## Table of density and density of states near the Fermi level for crystals that contain niobium

Listed here are 8 crystals that contain niobium with their density and density of states near the Fermi level. The values were calculated with optB88-vdW, using CP2K 2026.2.

```
crystal,density (g/cm³),DOS within 0.2 eV of the Fermi level (states/eV per atom)
NbNiSi4 (F222),5.12,0.741
NbSiC2 (P-4m2),4.78,0.703
TiNbSiGe (Pmmm),6.13,0.605
Nb2Si2C3 (I4/mmm),5.72,0.507
NbC (P6_3/mmc),6.50,0.454
Nb2Mo2CN3 (P3m1),8.25,0.427
Sr2ZrNbO6 (P4/mmm),5.40,0.215
TaNbAs2 (Pmm2),9.78,0.184
```

On the whole, the density of states near the Fermi level is lower where the density is higher. One exception is TiNbSiGe: its density of 6.13 g/cm³ is higher than the 5.40 g/cm³ of Sr2ZrNbO6, but its density of states near the Fermi level, 0.605 states/eV per atom, is higher than that of Sr2ZrNbO6, 0.215 states/eV per atom. Of the crystals listed, TaNbAs2 has the highest density, at 9.78 g/cm³, and NbSiC2 the lowest, at 4.78 g/cm³. A mean density of 5.44 g/cm³ is found for the 4 crystals that contain silicon, and one of 7.48 g/cm³ for the remainder.